Crystals of space group P31m that contain nitrogen: bulk modulus, lattice parameter a and shear modulus from calculation

SevenNet 0.13.0 calculations at the SevenNet-l3i5 level supplied the bulk modulus, lattice parameter a and shear modulus of the 9 crystals of space group P31m that contain nitrogen collected here.

| crystal | bulk modulus (GPa) | a (Å) | shear modulus (GPa) |
|---|---|---|---|
| In6AsN5 | 102.27 | 6.416 | 36.61 |
| Sc6AsN5 | 109.95 | 6.357 | 28.45 |
| Sc5AlN6 | 141.52 | 6.321 | 57.58 |
| AlGa3In2N6 | 156.32 | 5.750 | 76.05 |
| Al6AsN5 | 162.67 | 5.654 | 79.22 |
| Al2Ga3InN6 | 167.42 | 5.616 | 89.30 |
| Zr3Hf2NbC3N3 | 254.76 | 5.580 | 128.84 |
| Zr3HfNb2C3N3 | 273.37 | 5.532 | 134.21 |
| Al5GaN6 | 191.90 | 5.441 | 111.26 |

Sorting the table by bulk modulus reveals a broad trend: crystals with a higher bulk modulus mostly have a smaller lattice parameter a. One pair that goes against it is Zr3Hf2NbC3N3 and Al5GaN6. Although Zr3Hf2NbC3N3 has the higher bulk modulus, 254.76 GPa compared with 191.90 GPa, its lattice parameter a of 5.580 Å is larger than the 5.441 Å of Al5GaN6. Al5GaN6 has the smallest lattice parameter a in the set, 5.441 Å, while that of In6AsN5 is the largest, at 6.416 Å. Averaged over the 3 crystals that contain arsenic, the lattice parameter a comes to 6.142 Å. For the others it is 5.707 Å.